We calculated the minimum direct gaps of 7 crystals of space group Cmmm with WC. The calculations were run in Elk 10.4.9. The results are in the table. The structures used here come from an earlier relaxation with PBE. The column with the mean atomic mass needs no calculation. The formula is enough to find it.

```
crystal  mean atomic mass (u)  minimum direct gap (eV)
TaAsO4                  53.31                      1.2
Sc3GaN4                 32.58                      0.5
Sc3InN4                 38.21                      0.7
HfSnO4                  60.20                      2.1
Sc3AlN4                 27.23                      0.2
BiSbO4                  65.79                      1.8
HfSiO4                  45.10                      1.8
```

Crystals with a higher mean atomic mass mostly have a larger minimum direct gap as well. This is a trend, not a strict rule. The trend does not hold for TaAsO4 and HfSiO4. TaAsO4 has a mean atomic mass of 53.31 u and HfSiO4 one of 45.10 u. Still, the minimum direct gap of TaAsO4 is smaller: 1.2 eV against 1.8 eV. The largest minimum direct gap belongs to HfSnO4, with 2.1 eV. The smallest minimum direct gap belongs to Sc3AlN4, with 0.2 eV.